Listed here are 9 films that contain iron together with their density of states near the Fermi level, net spin moment per atom and work function, which were computed with vdW-DF using SIESTA. The calculations start from structures that had already been relaxed with PBEsol.

| crystal | crystal structure | film | DOS within 0.2 eV of the Fermi level (states/eV per atom) | net moment per atom (μB) | work function (eV) |
|---|---|---|---|---|---|
| FeRu(0001) | – | 8 Å, Fe at the surface | 1.3 | 1.165 | 4.2 |
| Fe3Co2Ni(110) | P4/mmm | 8.0 Å | 0.7 | 2.070 | 4.6 |
| Fe3Ni(111) | Cu3Au type | 8.0 Å | 1.1 | 2.079 | 4.7 |
| Fe3Pd(111) | Cu3Au type | 8.5 Å | 1.1 | 2.135 | 4.6 |
| FeNi(110) | P4/mmm | 10.5 Å | 0.9 | 1.663 | 4.4 |
| Al2FeNi3(110) | – | 12 Å, Fe at the surface | 0.7 | 0.593 | 4.4 |
| CrFe2(10-10) | P-3m1 | 13.7 Å | 1.0 | 1.248 | 4.2 |
| AlFeNi2(110) | – | 8 Å, Fe at the surface | 0.9 | 0.893 | 4.3 |
| Fe2PdPt(110) | Pmmm | 6.5 Å | 0.8 | 1.690 | 4.8 |

In general, a larger net spin moment per atom goes along with a larger work function in this set. CrFe2(10-10) and Al2FeNi3(110) go against this: CrFe2(10-10) has the larger net spin moment per atom of the two (1.248 μB against 0.593 μB), yet its work function is smaller (4.2 eV against 4.4 eV). At one end of the range stands Fe3Pd(111), whose net spin moment per atom of 2.135 μB is the largest in the table, and at the other end Al2FeNi3(110), with 0.593 μB.